Calculated elastic constant C12 and shear modulus of crystals that contain phosphorus

Using UPET 0.3.1 at the PET-OMAD-S level, we have calculated the elastic constant C12 and shear modulus of 17 crystals that contain phosphorus. The results are collected in the table below.

| crystal | structure | C12 (GPa) | shear modulus (GPa) |
|---|---|---|---|
| CsSn2PCl6 | P4/mmm | 5 | 9 |
| Ga6SbAs4P | R3 | 44 | 36 |
| LiPN2 | I-42d | 17 | 99 |
| Al2Ga2SbP3 | P3m1 | 53 | 34 |
| Al3P3N8 | R-3m | 108 | 240 |
| K4HgP2 | R-3m | 11 | 8 |
| Al4As3P | P-43m | 54 | 37 |
| GaTlAsP | R3m | 39 | 30 |
| In2PN | P-4m2 | 36 | 39 |
| K4ZnAsP | R3m | 10 | 7 |
| Ga2In2Sb3P | R3m | 31 | 21 |
| Na2InAgP2 | P-4m2 | 20 | 18 |
| Cu3PS4 | I-42m | 78 | 34 |
| Ga4SbP3 | P-43m | 51 | 41 |
| Ti2PN | R-3m | 111 | 100 |
| B5P3N2 | R3m | 111 | 152 |
| Cs2AuPCl6 | P4/mmm | 30 | 14 |

On the whole, the data show a positive tendency, with a higher elastic constant C12 mostly found alongside a higher shear modulus. Comparing LiPN2 with Al2Ga2SbP3 illustrates a departure from the trend. With a shear modulus of 99 GPa against 34 GPa, LiPN2 might be expected to follow the pattern, yet its elastic constant C12 of 17 GPa is lower than the 53 GPa found for Al2Ga2SbP3. Likewise, In2PN exceeds Cu3PS4 in shear modulus, with a higher value of 39 GPa against 34 GPa, whilst its elastic constant C12 of 36 GPa is lower than the 78 GPa obtained for Cu3PS4. LiPN2 and Ti2PN have nearly the same shear modulus (99 GPa and 100 GPa) but clearly different values of the elastic constant C12 (17 GPa and 111 GPa).